Listed here are 6 films that contain scandium together with their net spin moment per atom and surface energy, each calculated with PBE in VASP 6.6.1.

\begin{tabular}{lrrrr}
\hline
crystal & crystal structure & film & net moment per atom (μB) & surface energy (J/m²) \\
\hline
GdScO3(100) & Pnma & 5.8 Å & 1.400 & 1.12 \\
ScMnAu4(010) & C2/m & 5.4 Å & 0.786 & 1.35 \\
La2ScFeO6(11-20) & P-6m2 & 7.6 Å & 0.399 & 0.47 \\
ScTaCo2(110) & P4/mmm & 6.5 Å & 0.067 & 1.71 \\
ScTaFeCo(110) & P4mm & 8.7 Å & 0.038 & 1.91 \\
ScHfCo2(110) & Heusler & 4.4 Å & 0.000 & 1.61 \\
\hline
\end{tabular}

A higher surface energy generally goes together with a smaller net spin moment per atom in this table. Comparing GdScO3(100) with La2ScFeO6(11-20) gives a counterexample. The surface energy is higher for GdScO3(100) (1.12 J/m² against 0.47 J/m²), while the net spin moment per atom is larger (1.400 μB against 0.399 μB).